**Formation energies of crystals that contain nitrogen**

The table covers 15 crystals that contain nitrogen. Their formation energies were not measured but calculated, using PET-OMAD-S as implemented in UPET 0.3.1. Mean atomic masses were taken from the formulas, not from the calculations.

```
crystal       structure  mean atomic mass (u)  formation energy (eV/atom)
GaInSb2N4           I-4                 60.51                       0.379
GaIn2BN4           P3m1                 45.78                      −0.041
Zn3MoN4            P2_1                 43.51                      −0.163
Ga5InN6              Cm                 45.62                      −0.482
AlGaPN           P222_1                 35.42                      −0.530
Y2ScAl2In3N8       Cmm2                 45.83                      −0.846
Al3InN4            Pmmm                 31.47                      −0.851
ScGa2N3            P3m1                 37.74                      −0.932
Al3InN4            P3m1                 31.47                      −1.042
Sc3GaB2N6            Cm                 25.85                      −1.055
HfZnN2             P3m1                 67.97                      −1.115
YAl4GaN6           P3m1                 29.22                      −1.242
Al7BN8             P3m1                 19.48                      −1.347
Y5GaN6            P-6m2                 49.86                      −1.450
Y6ScInN8           P2/m                 50.33                      −1.634
```

No clear connection between the mean atomic mass and the formation energy appeared in these data. Averaged over the 4 crystals that contain yttrium, the formation energy was −1.293 eV/atom. For the remaining crystals the mean was −0.653 eV/atom. GaInSb2N4 came out with the highest formation energy (0.379 eV/atom), while Y6ScInN8 had the lowest (−1.634 eV/atom).

Calculations of this kind do not show whether a crystal can be made, and some of the crystals here exist only on paper.